**Change in volume per atom and density of states near the Fermi level of antimony-doped crystals**

The table below holds 11 antimony-doped crystals. Its columns give the change in volume per atom and density of states near the Fermi level. The values come from calculations with PBEsol in the unnamed code.

<table>
<tr><th>crystal</th><th>crystal structure</th><th>defect</th><th>change in volume (%)</th><th>DOS within 0.4 eV of the Fermi level (states/eV per atom)</th></tr>
<tr><td>Ga2AsN</td><td>R3m</td><td>Sb-doped, cell of 28 atoms</td><td>2.06</td><td>0.2</td></tr>
<tr><td>Cr3Si</td><td>Pm-3n</td><td>Sb-doped, cell of 32 atoms</td><td>3.03</td><td>0.7</td></tr>
<tr><td>TaC</td><td>rock salt</td><td>Sb-doped, cell of 54 atoms</td><td>0.81</td><td>0.3</td></tr>
<tr><td>PdSe2</td><td>Pa-3</td><td>Sb-doped, cell of 24 atoms</td><td>1.10</td><td>0.6</td></tr>
<tr><td>FeTe2</td><td>Pnnm</td><td>Sb-doped, cell of 24 atoms</td><td>-0.32</td><td>0.4</td></tr>
<tr><td>Si3Ge4C3</td><td>R3m</td><td>Sb-doped, cell of 30 atoms</td><td>4.85</td><td>0.2</td></tr>
<tr><td>SiGeSn2</td><td>P3m1</td><td>Sb-doped, cell of 32 atoms</td><td>2.13</td><td>0.2</td></tr>
<tr><td>GeSn</td><td>P-3m1</td><td>Sb-doped, cell of 36 atoms</td><td>1.77</td><td>0.3</td></tr>
<tr><td>Ti2SiGe</td><td>C2/m</td><td>Sb-doped, cell of 28 atoms</td><td>3.13</td><td>0.7</td></tr>
<tr><td>BaRuO3</td><td>R-3m</td><td>Sb-doped, cell of 30 atoms</td><td>2.95</td><td>0.5</td></tr>
<tr><td>TiTaNb2N4</td><td>P3m1</td><td>Sb-doped, cell of 32 atoms</td><td>2.08</td><td>0.3</td></tr>
</table>

There is no clear tendency linking the density of states near the Fermi level to the change in volume per atom here. The change in volume per atom is largest for Sb-doped Si3Ge4C3 (4.85 %). It is smallest for Sb-doped FeTe2 (-0.32 %).